### Values of formation energy, band gap, volume per atom and density in crystals that contain tellurium

What follows is a table of formation energy, band gap, volume per atom and density for 7 crystals that contain tellurium, computed with PBE in VASP. Keep in mind that PBE tends to give band gaps smaller than the measured values.

```
crystal	structure	formation energy (eV/atom)	band gap (eV)	volume per atom (Å³)	density (g/cm³)
Mg4TeS3	Amm2	-1.232	1.61	25.60	2.60
ZnPb2Te2S	P3m1	-0.308	0.93	36.05	5.89
Hg2TeS	Imma	-0.041	1.61	45.20	5.15
Zn5Hg2Te6S	R3m	-0.365	0.00	30.14	6.00
MnCrTe2	P4/mmm	-0.014	0.00	23.60	6.37
CsYCdTe3	Cmcm	-1.105	1.56	39.13	5.07
MgCd2HgTe4	Cm	-0.483	0.58	35.93	5.55
```

On the whole, the density goes down as the band gap goes up: where the band gap is larger, the density is mostly lower. Compare ZnPb2Te2S with MgCd2HgTe4: the band gap is 0.93 eV for ZnPb2Te2S and 0.58 eV for MgCd2HgTe4, so ZnPb2Te2S has the larger band gap. Even so, its density of 5.89 g/cm³ is higher than the 5.55 g/cm³ of MgCd2HgTe4.